## Oxygen vacancies in crystals that contain oxygen: defect formation energy and maximum shift of a host atom

Here 15 oxygen vacancies in crystals that contain oxygen are compared by their defect formation energy and maximum shift of a host atom, each value calculated with MACE-MPA-0 as implemented in MACE 0.3.16.

| crystal | crystal structure | defect | defect formation energy (eV) | max. shift of a host atom (Å) |
|---|---|---|---|---|
| Al3GaO6 | Cm | O vacancy (site 2 of 6), cell of 29 atoms | 6.6 | 0.522 |
| LuYO3 | R32 | O vacancy (site 2 of 2), cell of 29 atoms | 6.5 | 0.204 |
| LaTaO4 | Cmc2_1 | O vacancy (site 2 of 4), cell of 23 atoms | 6.4 | 0.138 |
| Al2O3 | R3m | O vacancy (site 1 of 3), cell of 34 atoms | 6.1 | 0.167 |
| AlGaO3 | R3c | O vacancy, cell of 39 atoms | 5.9 | 0.502 |
| Mg2ZnO3 | C2/m | O vacancy (next to 3 Mg and 3 Zn), −1% biaxial strain in the (11-20) plane, cell of 23 atoms | 5.6 | 0.163 |
| BaSr4O5 | Immm | O vacancy (site 1 of 3), cell of 29 atoms | 5.5 | 0.150 |
| Mg5Cd2O7 | C2/m | O vacancy (site 4 of 4), cell of 41 atoms | 4.6 | 0.808 |
| LaP3O9 | C222_1 | O vacancy (site 1 of 5), cell of 25 atoms | 4.4 | 0.568 |
| Si3GeSn4O16 | Imm2 | O vacancy (site 6 of 8), cell of 23 atoms | 4.2 | 0.620 |
| In2SiGeO7 | Cm | O vacancy (site 3 of 5), cell of 32 atoms | 4.1 | 0.575 |
| GeSn3O8 | C2/m | O vacancy (site 1 of 3), cell of 35 atoms | 3.8 | 0.367 |
| HfSiGeSnO8 | I-4m2 | O vacancy (3-fold site), cell of 23 atoms | 3.6 | 0.433 |
| ZnHgSeSO8 | Pm | O vacancy (site 3 of 6), cell of 23 atoms | 2.5 | 0.320 |
| Ta2O5 | C2/c | O vacancy (site 2 of 3), cell of 27 atoms | 0.9 | 0.188 |

Comparing defect formation energy with maximum shift of a host atom row by row, no consistent pattern appears. Reading down the column, the O vacancy in Al3GaO6 has the highest defect formation energy, 6.6 eV, and the O vacancy in Ta2O5 the lowest, 0.9 eV.